**Results for crystals of space group P-4m2: density and volume per atom**

For 10 crystals of space group P-4m2, the table gives the density and volume per atom as calculated with PBE in VASP. No calculation is needed for the mean atomic mass, which follows from the formula.

```
crystal	density (g/cm³)	volume per atom (Å³)	mean atomic mass (u)
HfPdSe2	7.21	25.5	110.7
PrGa2Sb3	6.75	26.5	107.6
CdSb2C	6.11	25.0	92.0
In2SnTe3	6.10	33.2	121.9
GaIn5As6	5.26	28.8	91.1
Y2F3	4.79	16.3	47.0
Si5C3	2.97	12.3	22.1
B2N3O	2.57	8.6	13.3
Mg2SO	2.38	16.9	24.2
Be4Se	1.98	19.3	23.0
```

As a tendency, crystals whose mean atomic mass is higher also have a higher density. An exception is In2SnTe3: its mean atomic mass is higher than that of PrGa2Sb3 (121.9 u against 107.6 u), yet its density is lower (6.10 g/cm³ against 6.75 g/cm³). Although the atoms of In2SnTe3 are heavier, it is the less dense of the two, since its volume per atom of 33.2 Å³ exceeds the 26.5 Å³ of PrGa2Sb3. The extra room outweighs the extra mass. The density of HfPdSe2, 7.21 g/cm³, is the highest in the table, and that of Be4Se, 1.98 g/cm³, is the lowest.